### Crystals that contain aluminium and their c-axis lattice thermal conductivity at 300 K and mean nearest-neighbour distance

Below are 13 crystals that contain aluminium. For each, the c-axis lattice thermal conductivity at 300 K and mean nearest-neighbour distance are given. The values come from PET-OMat-S calculations in UPET.

```
crystal            c-axis lattice thermal conductivity at 300 K (W/(m K))  mean nearest-neighbour distance (Å)
Al3Sb2P (I-4m2)                                                     17.22                                 2.56
AlIn2AsP2 (I-4m2)                                                   12.10                                 2.51
Al4CdAs4Se (R3m)                                                     4.85                                 2.49
Al2GaAs3 (P3m1)                                                     29.80                                 2.48
Al7Sb2As2P3 (R3m)                                                   10.39                                 2.46
Al2GaP3 (I-4m2)                                                     29.99                                 2.38
Al2BP3 (I-4m2)                                                      37.14                                 2.21
Al2GaN3 (I4/mmm)                                                    16.30                                 2.04
InAlN2 (R3m)                                                        67.30                                 1.97
Al2Ga3N5 (R3m)                                                      68.49                                 1.93
Al5InN6 (P3m1)                                                      34.51                                 1.92
AlB2N3 (I-4m2)                                                     110.92                                 1.65
AlB3N4 (P6_3mc)                                                     64.84                                 1.62
```

The c-axis lattice thermal conductivity at 300 K is highest for AlB2N3, 110.92 W/(m K), and lowest for Al4CdAs4Se, 4.85 W/(m K). There is a negative tendency. Where the c-axis lattice thermal conductivity at 300 K is higher, the mean nearest-neighbour distance is mostly smaller. Compare Al3Sb2P and Al7Sb2As2P3. The c-axis lattice thermal conductivity at 300 K of Al3Sb2P is higher: 17.22 W/(m K) against 10.39 W/(m K). But its mean nearest-neighbour distance is larger: 2.56 Å against 2.46 Å. Al2GaAs3 is also an exception. Its c-axis lattice thermal conductivity at 300 K is higher than that of Al2GaN3, 29.80 W/(m K) against 16.30 W/(m K). Yet its mean nearest-neighbour distance is larger: 2.48 Å against 2.04 Å.